Selected crystals that contain indium: calculated mean nearest-neighbour distance and elastic constant C33

The 13 crystals that contain indium below are listed with their mean nearest-neighbour distance and elastic constant C33, computed by MACE-MPA-0 in MACE.

\begin{tabular}{lrr}
\hline
crystal & mean nearest-neighbour distance (Å) & C33 (GPa) \\
\hline
Al2In5Sb7 (R3m) & 2.78 & 79.8 \\
LaInRh2Sb (I4mm) & 2.76 & 108.0 \\
Ga2In3Sb5 (R3m) & 2.76 & 83.9 \\
InNi6Sn (P4/mmm) & 2.63 & 225.9 \\
Ga3In4As5P2 (R3m) & 2.54 & 108.6 \\
In6As3P2N (P31m) & 2.45 & 112.0 \\
Al2InAsP2 (P3m1) & 2.41 & 146.6 \\
Ga4InP5 (R3m) & 2.40 & 144.2 \\
Sc2GaIn2N5 (R3m) & 2.26 & 336.8 \\
Al3In3P4N2 (P3m1) & 2.25 & 179.9 \\
La2ScInO6 (P4/mmm) & 2.21 & 296.1 \\
Y2ScInO6 (R3) & 2.15 & 186.2 \\
AlInCu2O5 (P6\_3/mmc) & 1.97 & 176.8 \\
\hline
\end{tabular}

The elastic constant C33 is highest for Sc2GaIn2N5 and lowest for Al2In5Sb7, at 336.8 GPa and 79.8 GPa respectively. A larger mean nearest-neighbour distance mostly goes with a lower elastic constant C33 in these crystals.

An exception is InNi6Sn: its mean nearest-neighbour distance is larger than that of Ga4InP5 (2.63 Å against 2.40 Å), yet its elastic constant C33 is higher (225.9 GPa against 144.2 GPa). Within the table, the 3 crystals that contain scandium show a mean elastic constant C33 of 273.0 GPa, compared with 136.6 GPa for those that do not. Sc2GaIn2N5 (mean nearest-neighbour distance 2.26 Å) and Al3In3P4N2 (mean nearest-neighbour distance 2.25 Å) are nearly equal in mean nearest-neighbour distance but not in elastic constant C33, which is 336.8 GPa for Sc2GaIn2N5 and 179.9 GPa for Al3In3P4N2.